Results for sheets that contain tungsten: effective hole mass, layer spacing, ionisation energy and energy above the bulk

I've put the effective hole mass, layer spacing, ionisation energy and energy above the bulk of 7 sheets that contain tungsten into the table below. The figures come from rev-vdW-DF2 calculations run in VASP.

| crystal | form | hole mass (mₑ) | layer spacing (Å) | ionisation energy (eV) | energy above the bulk (J/m²) |
|---|---|---|---|---|---|
| WMoTe2S2 | 2 layers | 1.8 | 6.8896 | 5.2 | 0.333 |
| WSe2 | 3 layers | 1.0 | 6.5616 | 5.2 | 0.367 |
| WMoS4 | 2 layers | 1.1 | 6.1980 | 5.6 | 0.383 |
| WMoTeSe3 | 2 layers | 1.2 | 6.5489 | 4.8 | 0.375 |
| WS2 | 3 layers | 0.8 | 6.2161 | 5.4 | 0.387 |
| W2TeS3 | 2 layers | 0.8 | 6.2693 | 4.5 | 0.397 |
| WMoSe4 | 2 layers | 1.5 | 6.5254 | 5.3 | 0.373 |

- There is a general tendency for the effective hole mass to be smaller where the energy above the bulk is higher.
- There are exceptions, such as WMoTeSe3 compared with WSe2. The energy above the bulk is higher for WMoTeSe3, at 0.375 J/m² rather than 0.367 J/m², and yet the effective hole mass is larger, at 1.2 mₑ rather than 1.0 mₑ.
- The 4 crystals that contain molybdenum have a mean effective hole mass of 1.4 mₑ, compared with 0.9 mₑ for the rest.